**Maximum zone-centre phonon frequency without LO shift and static permittivity in a set of crystals of three elements**

Here I have collected maximum zone-centre phonon frequency without LO shift and static permittivity for 11 crystals of three elements. All values were calculated with PBEsol, using ABINIT.

```
crystal                    max. phonon at Γ, no LO shift (cm⁻¹)  static relative permittivity
CaLiH3 (cubic perovskite)                                1261.5                            23
SrMg2N2 (P4mm)                                            611.3                            25
HfSnO4 (Cmmm)                                             758.4                            18
K3I2Cl (P-3m1)                                            150.3                             6
YScN2 (P3m1)                                              548.2                            17
GaBN2 (P3m1)                                             1052.7                            10
K2PdC2 (P-3m1)                                           1830.1                            11
Al5C3N (P6_3/mmc)                                         836.7                            18
GaAlN2 (P3m1)                                             699.8                             9
LiAlH4 (P-43m)                                           1882.1                            12
LiSrH3 (cubic perovskite)                                1089.3                            15
```

Sorting by maximum zone-centre phonon frequency without LO shift does not bring the static permittivities into any recognisable order. For the 3 entries that contain hydrogen, the mean maximum zone-centre phonon frequency without LO shift is 1411.0 cm⁻¹. The remaining entries give 810.9 cm⁻¹.